# Computed net spin moment per atom and mean nearest-neighbour distance for a set of crystals that contain germanium

Below we give the net spin moment per atom and mean nearest-neighbour distance for 6 crystals that contain germanium, as calculated with PBEsol in GPAW 26.7.0. We obtain the mean atomic mass from the chemical formula, not from the calculations.

```
crystal              net moment per atom (μB)  mean atomic mass (u)  mean nearest-neighbour distance (Å)
VGaGeC (P3m1)                             0.2                    51                                2.108
LiFe6Si2Ge2 (R3m)                         0.8                    49                                2.401
Na2MnGeS4 (I-42m)                         0.0                    38                                2.453
Fe4Ge7Sn (Amm2)                           0.4                    71                                2.501
Hf3Co3SiGe2 (P-62m)                       0.1                    98                                2.503
LaFePdGe2 (F222)                          0.0                    89                                2.616
```

The mean atomic mass and the mean nearest-neighbour distance follow a common trend: where the mean atomic mass is higher, the mean nearest-neighbour distance is usually larger too. VGaGeC and Na2MnGeS4 illustrate a departure: the mean atomic mass is 51 u for VGaGeC and 38 u for Na2MnGeS4, but the mean nearest-neighbour distance of VGaGeC (2.108 Å) is smaller than that of Na2MnGeS4 (2.453 Å). The largest mean nearest-neighbour distance belongs to LaFePdGe2 (2.616 Å) and the smallest mean nearest-neighbour distance to VGaGeC (2.108 Å).